### Computed elastic constant C33 and bulk modulus for crystals of three elements

The table gives the elastic constant C33 and bulk modulus calculated for 13 crystals of three elements. The calculations were performed with MACE 0.3.16 at the MACE-MPA-0+D3(BJ) level.

```
crystal   structure  C33 (GPa)  bulk modulus (GPa)
ZrHfO4        I-4m2        202                 163
Zr3HfO8        R-3m        307                 245
PtSnS4        P-3m1         37                  48
BiSb5Se6       P3m1         50                  42
ScGa3O6          R3        271                 190
Sn2TeS3        R-3m         97                  42
NaLiTe       P4/nmm         48                  26
Sc4AlN5        R-3m        479                 224
MnCdSe2         R3m         60                  44
Al2SbP          R3m        138                  76
Mg4ZnO5      I4/mmm        282                 163
Cs2RbI3      I4/mmm         26                  10
AlGa2Sb3       P3m1        106                  57
```

A tendency for the elastic constant C33 to be higher in crystals whose bulk modulus is higher can be seen in the table. This tendency does not hold for PtSnS4 and Sn2TeS3. Although PtSnS4 has the higher bulk modulus of the two (48 GPa against 42 GPa), its elastic constant C33, 37 GPa, is lower than that of Sn2TeS3, 97 GPa. Averaged over the 4 crystals that contain oxygen, the bulk modulus is 190 GPa. For the rest of the table, the average is 63 GPa. The lowest bulk modulus is obtained for Cs2RbI3, with 10 GPa, and the highest for Zr3HfO8, with 245 GPa.